Calculated Fermi velocity and density of states near the Fermi level of crystals that contain scandium

The table below lists the Fermi velocity and density of states near the Fermi level of 8 crystals that contain scandium, calculated with PBEsol in FLEUR. All calculations start from structures relaxed beforehand with PBE. Unlike the other columns, the mean atomic mass is obtained from the formula rather than from the calculations.

\begin{tabular}{lrrrr}
\hline
crystal & structure & mean atomic mass (u) & mean Fermi velocity (×10⁵ m/s) & DOS within 0.2 eV of the Fermi level (states/eV per atom) \\
\hline
Sc2AgSn & F-43m & 79.12 & 1.442 & 1.7 \\
ScTa & P4/mmm & 112.95 & 3.185 & 1.3 \\
Sc2C & CdI2 type & 33.97 & 2.095 & 0.9 \\
ScPd3 & Cu3Au type & 91.05 & 3.647 & 0.7 \\
ScS & rock salt & 38.51 & 7.204 & 0.5 \\
ScGa & CsCl type & 57.34 & 4.064 & 0.5 \\
Sc2CN & P4/mmm & 28.98 & 5.239 & 0.4 \\
ScZn2Au & Heusler & 93.17 & 6.502 & 0.3 \\
\hline
\end{tabular}

For most pairs of crystals, the one with the higher Fermi velocity has the lower density of states near the Fermi level. ScS and Sc2CN run against this tendency. ScS has the higher Fermi velocity of the two (7.204 ×10⁵ m/s and 5.239 ×10⁵ m/s), while its density of states near the Fermi level is higher (0.5 states/eV per atom and 0.4 states/eV per atom). Among these crystals, ScS has the highest Fermi velocity, at 7.204 ×10⁵ m/s, and Sc2AgSn the lowest, at 1.442 ×10⁵ m/s.